# Calculated distance to the site's neighbours, maximum gap near the Fermi level and change in volume per atom of tin-doped crystals

Here you will find 9 tin-doped crystals with their distance to the site's neighbours, maximum gap near the Fermi level and change in volume per atom, each value calculated using r2SCAN as implemented in VASP 6.6.1.

```
crystal,crystal structure,defect,mean distance to neighbours (Å),max. gap near the Fermi level (eV),change in volume (%)
AlGaAg2Se4,I-4,"Sn-doped, cell of 32 atoms",2.69,0.65,2.61
Na4HgP2,R-3m,"Sn-doped, cell of 28 atoms",2.66,0.49,3.66
Al3AsP2,P3m1,"Sn-doped, cell of 54 atoms",2.59,1.00,1.46
AlGa4As5,I-4,"Sn-doped, cell of 30 atoms",2.58,1.01,1.79
AlGa2Sb3,Pm,"Sn-doped, cell of 24 atoms",2.85,0.36,2.92
Ga2InP3,P3m1,"Sn-doped, cell of 24 atoms",2.55,0.97,3.07
Al5GaSb6,P3m1,"Sn-doped, cell of 36 atoms",2.87,0.76,1.69
HfTiO4,I4_1md,"Sn-doped, cell of 36 atoms",2.06,2.77,1.29
SiC,wurtzite,"Sn-doped, cell of 48 atoms",2.10,2.67,1.98
```

There is a general tendency for a larger change in volume per atom to go with a smaller maximum gap near the Fermi level. Do not expect it to hold for every pair. The trend does not hold for Sn-doped Ga2InP3 compared with Sn-doped AlGaAg2Se4. Although Sn-doped Ga2InP3 has the larger change in volume per atom, 3.07 % against 2.61 %, its maximum gap near the Fermi level of 0.97 eV is larger than the 0.65 eV of Sn-doped AlGaAg2Se4. The largest change in volume per atom in the table belongs to Sn-doped Na4HgP2, at 3.66 %. At the other end, Sn-doped HfTiO4 has the smallest change in volume per atom, at 1.29 %.